The table below lists the formation energy and maximum atomic spin moment of 9 crystals that contain zinc, all calculated with PBE in VASP.

```
crystal             formation energy (eV/atom)  max. spin moment of an atom (μB)
Lu6Zn15Ni8 (Fm-3m)                       -0.35                              0.00
LaZnCo (Pnma)                            -0.20                              0.00
ZnCuSn2O6 (Cm)                           -1.29                              0.60
Ce2Zn17 (R-3m)                           -0.22                              0.71
TiZnNiO4 (Imma)                          -1.92                              1.52
Zn3Co8Au2 (I-43m)                         0.12                              1.69
ZrVZn (P-62c)                             0.04                              1.94
Zn4FeCu (P6/mmm)                          0.06                              2.42
ZnFeSb4 (P2_1/c)                          0.20                              2.75
```

The highest formation energy in this table is that of ZnFeSb4, 0.20 eV/atom, while the lowest is that of TiZnNiO4, -1.92 eV/atom. As a rule, crystals with a larger maximum atomic spin moment also have a higher formation energy, though there are exceptions. Not every pair follows this. The formation energy of TiZnNiO4 (-1.92 eV/atom) is lower than that of LaZnCo (-0.20 eV/atom), even though TiZnNiO4 has a larger maximum atomic spin moment, 1.52 μB against 0.00 μB.